## Debye temperature and shear modulus of crystals of space group I4_1/amd that contain oxygen

The table covers 13 crystals of space group I4_1/amd that contain oxygen. Its columns give the Debye temperature and shear modulus, computed with MACE-MPA-0 in MACE.

| crystal | elastic Debye temperature (K) | shear modulus (GPa) |
|---|---|---|
| AuO2 | 171.09 | 13 |
| SrCrO4 | 277.21 | 15 |
| LaNO4 | 304.91 | 21 |
| BaLi2O2 | 347.46 | 26 |
| PdO2 | 387.07 | 44 |
| HfO2 | 327.05 | 46 |
| CaZnO2 | 518.68 | 60 |
| ThSiO4 | 426.10 | 61 |
| ScAsO4 | 566.49 | 64 |
| HfGeO4 | 473.13 | 77 |
| TaGaO4 | 484.25 | 81 |
| HfSiO4 | 587.62 | 105 |
| TaBO4 | 704.34 | 154 |

TaBO4 has the highest Debye temperature in the table, at 704.34 K. AuO2 has the lowest Debye temperature, at 171.09 K. Crystals with a higher shear modulus tend to have a higher Debye temperature as well. The rule is not strict. HfGeO4 and CaZnO2 break the pattern. With 77 GPa against 60 GPa, HfGeO4 has the higher shear modulus. Its Debye temperature of 473.13 K is lower than the 518.68 K of CaZnO2.